### Results table: Fermi velocity and density of states near the Fermi level of crystals that contain indium

Below are 9 crystals that contain indium with their Fermi velocity and density of states near the Fermi level, as calculated using FLEUR with PBE. All geometries come from an earlier relaxation with r2SCAN. Mean atomic masses were derived from the formulas, not obtained from the calculations.

```
crystal	structure	mean Fermi velocity (×10⁵ m/s)	DOS within 0.2 eV of the Fermi level (states/eV per atom)	mean atomic mass (u)
GaInBi2	P4/mmm	9.81	0.521	150.6
InP	WC type	8.43	0.477	72.9
InAgAu	half-Heusler	10.94	0.400	139.9
GaInAs2	P4/mmm	8.66	0.388	83.6
InCuAg2	P3m1	10.34	0.294	98.5
InAuTeSe	R3m	6.47	0.560	129.6
InS	zinc blende	4.62	0.583	73.4
InS	CsCl type	10.81	0.246	73.4
InCuAu	half-Heusler	10.79	0.402	125.1
```

Crystals with a higher density of states near the Fermi level mostly have a lower Fermi velocity, though not in every case. Against the tendency, InAgAu shows a higher density of states near the Fermi level than InCuAg2 (0.400 states/eV per atom vs. 0.294 states/eV per atom), while its Fermi velocity is higher (10.94 ×10⁵ m/s vs. 10.34 ×10⁵ m/s).